## Crystals that contain aluminium compared by Poisson's ratio, shear modulus, bulk modulus and mean nearest-neighbour distance

Calculations with optPBE-vdW in VASP 6.6.1 give the Poisson's ratio, shear modulus, bulk modulus and mean nearest-neighbour distance shown here. The set holds 12 crystals that contain aluminium.

| crystal | Poisson's ratio | shear modulus (GPa) | bulk modulus (GPa) | mean nearest-neighbour distance (Å) |
|---|---|---|---|---|
| NaAlTe2 (I-42d) | 0.3522 | 7 | 22.80 | 2.7677 |
| NaZn2AlTe4 (I-42m) | 0.3453 | 12 | 34.24 | 2.7115 |
| AlAuTe2 (I-42d) | 0.3379 | 17 | 47.65 | 2.7027 |
| Zn2AlAgTe4 (I-42m) | 0.3097 | 18 | 41.75 | 2.6896 |
| Zn2AlAuTe4 (I-42m) | 0.3097 | 19 | 44.36 | 2.6871 |
| Al2Si2TeS (P2/m) | 0.3014 | 14 | 31.43 | 2.4130 |
| ZnAlSeN (R3m) | 0.2907 | 48 | 98.92 | 2.1179 |
| NbAlO4 (P2_12_12) | 0.2862 | 100 | 201.25 | 1.9335 |
| ZnAlPSe (R3m) | 0.2702 | 37 | 67.76 | 2.3987 |
| ZnAlSbSe (R3m) | 0.2695 | 26 | 47.91 | 2.5477 |
| Mn2Al (I4/mmm) | 0.2453 | 125 | 203.05 | 2.4228 |
| MnAl2 (P4/mmm) | 0.2089 | 71 | 98.25 | 2.5122 |

In most cases, the shear modulus is lower when the mean nearest-neighbour distance is larger. This is a tendency, not a law. One exception is Zn2AlAuTe4 compared with Al2Si2TeS. The mean nearest-neighbour distance of Zn2AlAuTe4 is larger (2.6871 Å against 2.4130 Å). Its shear modulus, 19 GPa, is still higher than the 14 GPa of Al2Si2TeS. Compare the two ends. NaAlTe2 shows the largest mean nearest-neighbour distance, 2.7677 Å. NbAlO4 shows the smallest mean nearest-neighbour distance, 1.9335 Å. A similar mean nearest-neighbour distance does not mean a similar shear modulus. ZnAlPSe and Mn2Al show this: 2.3987 Å and 2.4228 Å, but 37 GPa and 125 GPa.